**Densities of states near the Fermi level of crystals that contain tantalum**

Calculated densities of states near the Fermi level are tabulated for 13 crystals that contain tantalum. Calculations were done with PBE in PySCF 2.15.1. The geometries used here come from an earlier relaxation with PBEsol. Mean atomic masses are taken from the formulas, not from the calculations.

```
crystal            mean atomic mass (u)  DOS within 0.2 eV of the Fermi level (states/eV per atom)
TaN (WC type)                      97.5                                                      0.031
HfTa2NbN4 (P-6m2)                  86.2                                                      0.187
Ta4WCN4 (P3m1)                     97.6                                                      0.212
Ta2NbC3 (P-3m1)                    81.8                                                      0.316
TaSiC2 (P6_3mc)                    58.3                                                      0.331
TaSi2 (P6_422)                     79.0                                                      0.332
Hf2TaNbGe4 (Pmmm)                 115.2                                                      0.452
HfTaSi (Ima2)                     129.2                                                      0.514
TaMnSi (P-62m)                     88.0                                                      0.573
TaGeSnC (P3m1)                     96.1                                                      0.637
Ta2GeSn (P-6m2)                   138.3                                                      0.951
TaNbAl2 (Heusler)                  82.0                                                      1.016
TaVCo4 (F-43m)                     77.9                                                      1.628
```

The density of states near the Fermi level ranges from 0.031 states/eV per atom for TaN to 1.628 states/eV per atom for TaVCo4. Knowing the mean atomic mass of a crystal here says little about its density of states near the Fermi level. Averaged over the 3 crystals that contain nitrogen, the density of states near the Fermi level is 0.143 states/eV per atom. Over the remaining crystals it is 0.675 states/eV per atom.